Survey of crystals of three elements with respect to minimum direct gaps

The table below lists the minimum direct gaps of 7 crystals of three elements, calculated with WC in FLEUR MaX-R8.1. The geometries were taken from an earlier relaxation carried out with rev-vdW-DF2. The mean atomic mass is obtained from the composition and does not depend on the calculations.

| crystal | mean atomic mass (u) | minimum direct gap (eV) |
|---|---|---|
| Ge2Sb2Te5 (P-3m1) | 114 | 0.3 |
| PbBi2Te4 (R-3m) | 162 | 0.4 |
| Sn5Se7S3 (P3m1) | 83 | 0.8 |
| WMoTe4 (P-3m1) | 132 | 0.9 |
| WMoSe4 (P-3m1) | 99 | 1.3 |
| WMoS4 (Pmma) | 68 | 1.5 |
| WMoS4 (P-3m1) | 68 | 1.5 |

Along the series WMoS4 (P-3m1) 1.5 eV, WMoSe4 1.3 eV, WMoTe4 0.9 eV, in which a single element is exchanged for the one below it in its group, the minimum direct gap becomes smaller at each step. There is a general tendency for the mean atomic mass to be lower in crystals with a larger minimum direct gap.

One departure from the trend concerns PbBi2Te4 and Ge2Sb2Te5. With a minimum direct gap of 0.4 eV, PbBi2Te4 lies above Ge2Sb2Te5 at 0.3 eV, but its mean atomic mass, 162 u, is higher than that of Ge2Sb2Te5, 114 u. The 4 crystals that contain molybdenum have a mean minimum direct gap of 1.3 eV, compared with 0.5 eV for the remaining ones.